### Calculated Debye temperature, bulk modulus and volume per atom of crystals that contain zirconium

For 10 crystals that contain zirconium, we calculated Debye temperature, bulk modulus and volume per atom with rigid-ion Morse, using LAMMPS. The results are given in the following table.

```
crystal,structure,elastic Debye temperature (K),bulk modulus (GPa),volume per atom (Å³)
ZrSi2GeO8,P-1,820.6,284.00,9.65
Li2ZrSiO5,P4/nmm,768.2,175.75,10.90
ZrSn3O8,R-3,642.2,241.97,11.23
Zr2TiSiO8,I-4m2,627.7,231.24,11.64
Zr2GeSnO8,Immm,661.1,250.64,11.72
ZrNiO3,R-3,499.2,161.67,11.75
SrCaZr2O6,Imm2,589.3,174.24,13.63
Ba4ZrTiSn2O12,I4/mmm,510.4,161.35,13.88
BaSrZrSnO6,F-43m,536.2,165.86,14.16
Sr3ZrTiO7,I4mm,518.9,135.34,14.32
```

The bulk modulus and the Debye temperature tend to rise together: a higher bulk modulus usually comes with a higher Debye temperature. Against this trend, ZrSn3O8 has a higher bulk modulus than Li2ZrSiO5 (241.97 GPa versus 175.75 GPa), and still the Debye temperature of ZrSn3O8 is lower: 642.2 K against 768.2 K. The 3 crystals that contain strontium have a mean bulk modulus of 158.48 GPa, the others one of 215.23 GPa. It should be kept in mind that these calculations do not establish whether each crystal can actually be made. Some are known only as computed structures.